## Results for crystals of three elements, mean nearest-neighbour distance, density and elastic constant C12

Calculated mean nearest-neighbour distance, density and elastic constant C12 are given for 13 crystals of three elements. The calculations were done with PET-OMat-S in UPET 0.3.1.

| crystal | structure | mean nearest-neighbour distance (Å) | density (g/cm³) | C12 (GPa) |
|---|---|---|---|---|
| KMgP | P4/nmm | 2.91 | 2.06 | 8.99 |
| Al5InP6 | P3m1 | 2.40 | 2.77 | 52.59 |
| Zn2CdNi | P4/mmm | 2.61 | 8.19 | 70.26 |
| SnSiO4 | F-43m | 1.67 | 2.56 | 98.63 |
| Ti3CrN4 | P-6m2 | 2.10 | 5.58 | 101.15 |
| InAuPd2 | P4/mmm | 2.86 | 12.73 | 103.96 |
| Ni2RuSi6 | I4/mmm | 2.37 | 5.12 | 110.00 |
| Pd4SiGe3 | R3 | 2.58 | 8.83 | 113.49 |
| TiTaNb2 | P4mm | 2.85 | 9.58 | 121.26 |
| CuPdP | P-62m | 2.40 | 8.11 | 128.49 |
| FeCoPd2 | P4/mmm | 2.67 | 10.04 | 131.05 |
| TaMoN | R3m | 2.16 | 12.58 | 197.08 |
| HfNbN2 | P4/mmm | 2.24 | 10.96 | 264.43 |

The elastic constant C12 and the density tend to rise together. A higher elastic constant C12 is mostly found with a higher density. Against this tendency, the density of CuPdP (8.11 g/cm³) is lower than that of InAuPd2 (12.73 g/cm³), although CuPdP has a higher elastic constant C12 (128.49 GPa against 103.96 GPa). The elastic constant C12 ranges from 8.99 GPa for KMgP to 264.43 GPa for HfNbN2. Of these crystals, 3 contain nitrogen. Their mean elastic constant C12 is 187.55 GPa. For the others, it is 93.87 GPa.